# Crystals that contain magnesium: volume per atom, bulk modulus and Young's modulus

Below are 10 crystals that contain magnesium. For each one the table gives the volume per atom, bulk modulus and Young's modulus, as calculated with SevenNet-l3i5 in SevenNet 0.13.0.

```
crystal            volume per atom (Å³)  bulk modulus (GPa)  Young's modulus (GPa)
MgPtO2 (R-3m)                    11.789                 136                 127.90
MgZn4O5 (Cm)                     12.356                 129                 109.67
MgGaN (P4/nmm)                   13.243                  72                  84.64
MgZn5Cd2O8 (Pm)                  13.418                 119                  88.21
MgZn13 (Fm-3c)                   16.378                  68                  33.66
MgHg3O4 (Pm)                     16.801                  90                  46.00
Mg4Ag3Au (Im-3m)                 18.450                  66                  35.34
Mg4Sb2O (I4/mmm)                 19.473                  66                  59.95
Mg2Hg2SeS3 (P3m1)                25.990                  48                  42.77
MgZnTeSe (Pmm2)                  28.553                  44                  46.53
```

Crystals with a higher bulk modulus tend to have a higher Young's modulus as well, though there are exceptions. Counterexample: MgZn13, bulk modulus 68 GPa, Young's modulus 33.66 GPa, against MgZnTeSe, bulk modulus 44 GPa, Young's modulus 46.53 GPa. The bulk modulus is higher for MgZn13, the Young's modulus lower. MgHg3O4 also breaks the pattern relative to Mg4Sb2O. With 90 GPa, its bulk modulus is higher than the 66 GPa of Mg4Sb2O, while its Young's modulus is lower, at 46.00 GPa compared with 59.95 GPa. For Young's modulus, the extremes are MgPtO2 (127.90 GPa), with the highest value, and MgZn13 (33.66 GPa), with the lowest value. Splitting the table, the 5 entries that contain oxygen come out at a mean Young's modulus of 86.35 GPa, compared with 48.59 GPa for the remainder.